# Surface energy and mean nearest-neighbour distance for films with (11-20) faces

The table below lists the surface energy and mean nearest-neighbour distance of 13 films with (11-20) faces, calculated with SevenNet-0 in SevenNet.

```json
[
  {"crystal": "MgCd2Te3(11-20)", "crystal structure": "P3m1", "film": "9.3 Å", "surface energy (J/m²)": 0.2, "mean nearest-neighbour distance (Å)": 2.790},
  {"crystal": "MgZnNF(11-20)", "crystal structure": "P-6m2", "film": "5.3 Å", "surface energy (J/m²)": 0.8, "mean nearest-neighbour distance (Å)": 1.952},
  {"crystal": "Zn4HgS5(11-20)", "crystal structure": "R3m", "film": "7.7 Å", "surface energy (J/m²)": 0.3, "mean nearest-neighbour distance (Å)": 2.326},
  {"crystal": "ZnCdO2(11-20)", "crystal structure": "P3m1", "film": "5.1 Å", "surface energy (J/m²)": 0.6, "mean nearest-neighbour distance (Å)": 1.982},
  {"crystal": "Al2GaIn2P5(11-20)", "crystal structure": "R3m", "film": "6.0 Å", "surface energy (J/m²)": 0.6, "mean nearest-neighbour distance (Å)": 2.389},
  {"crystal": "TaNbC2(11-20)", "crystal structure": "P-6m2", "film": "3.7 Å", "surface energy (J/m²)": 2.2, "mean nearest-neighbour distance (Å)": 2.101},
  {"crystal": "Sr2ScBiO6(11-20)", "crystal structure": "R-3", "film": "11.6 Å", "surface energy (J/m²)": 0.9, "mean nearest-neighbour distance (Å)": 2.150},
  {"crystal": "ZrHfCN(11-20)", "crystal structure": "R3m", "film": "9.7 Å", "surface energy (J/m²)": 2.5, "mean nearest-neighbour distance (Å)": 2.200},
  {"crystal": "NiTe2(11-20)", "crystal structure": "CdI2 type", "film": "5.8 Å", "surface energy (J/m²)": 0.4, "mean nearest-neighbour distance (Å)": 2.484},
  {"crystal": "MgSnSb2(11-20)", "crystal structure": "R3m", "film": "9.3 Å", "surface energy (J/m²)": 0.3, "mean nearest-neighbour distance (Å)": 2.803},
  {"crystal": "BaSi2(11-20)", "crystal structure": "P6/mmm", "film": "10.3 Å", "surface energy (J/m²)": 0.3, "mean nearest-neighbour distance (Å)": 2.734},
  {"crystal": "NbMoCN(11-20)", "crystal structure": "P3m1", "film": "5.9 Å", "surface energy (J/m²)": 1.6, "mean nearest-neighbour distance (Å)": 2.092},
  {"crystal": "NbN(11-20)", "crystal structure": "WC type", "film": "7.3 Å", "surface energy (J/m²)": 2.2, "mean nearest-neighbour distance (Å)": 2.148}
]
```

Of the crystals listed, MgSnSb2(11-20) has the largest mean nearest-neighbour distance, at 2.803 Å, while MgZnNF(11-20) has the smallest, at 1.952 Å. There is a general tendency for the surface energy to be lower in crystals whose mean nearest-neighbour distance is larger, with some departures. This does not hold for ZrHfCN(11-20) and MgZnNF(11-20). Although the mean nearest-neighbour distance of ZrHfCN(11-20) is larger (2.200 Å compared with 1.952 Å), its surface energy is higher (2.5 J/m² compared with 0.8 J/m²). Sr2ScBiO6(11-20) and NbN(11-20) have nearly the same mean nearest-neighbour distance (2.150 Å and 2.148 Å), but clearly different surface energies (0.9 J/m² and 2.2 J/m²).